Crystals that contain indium, effective electron mass and band gap

Table of effective electron mass and band gap, calculated with RPBE in Quantum ESPRESSO 7.5, covering 14 crystals that contain indium. Before these runs the structures were relaxed with a different method, PBE. Mean atomic masses were taken from the formulae and are not outputs of the runs.

\begin{tabular}{lrrr}
\hline
crystal & electron mass (mₑ) & band gap (eV) & mean atomic mass (u) \\
\hline
ScAl3In2N6 (P3m1) & 0.3 & 0.9 & 36.6 \\
Ga3InP4 (R3m) & 0.1 & 1.0 & 56.0 \\
Al3InAs4 (P-43m) & 0.1 & 1.2 & 61.9 \\
AlGaIn2O6 (Cm) & 0.2 & 1.4 & 42.2 \\
AlIn3O6 (R3) & 0.2 & 1.7 & 46.7 \\
ScInN2 (R-3m) & 0.7 & 1.9 & 46.9 \\
AlGa2InO6 (Cm) & 0.3 & 2.2 & 37.7 \\
ScAl2InN4 (Pm) & 0.3 & 2.2 & 33.7 \\
AlInO3 (R3c) & 0.3 & 2.4 & 38.0 \\
AlInO3 (R32) & 0.3 & 2.4 & 38.0 \\
InPS4 (I-4) & 0.5 & 2.5 & 45.7 \\
Ga3InB4O12 (R32) & 0.5 & 2.5 & 28.0 \\
ScInO3 (R32) & 0.4 & 2.9 & 41.6 \\
Al3InO6 (R3) & 0.4 & 3.6 & 29.2 \\
\hline
\end{tabular}

On the whole, crystals with a larger effective electron mass also have a larger band gap, though not without exception. The trend fails for ScAl3In2N6 and AlIn3O6. Although the effective electron mass of ScAl3In2N6 is larger (0.3 mₑ, against 0.2 mₑ), its band gap is smaller, at 0.9 eV against 1.7 eV. A further case: effective electron mass is 0.7 mₑ for ScInN2 and 0.3 mₑ for AlInO3 (R3c), so ScInN2 has the larger effective electron mass. Even so, the band gap of ScInN2 (1.9 eV) is smaller than that of AlInO3 (R3c) (2.4 eV). The largest band gap in the table is that of Al3InO6 (3.6 eV), the smallest that of ScAl3In2N6 (0.9 eV). For the 8 entries that contain oxygen, the mean band gap comes to 2.4 eV, against 1.6 eV for the others.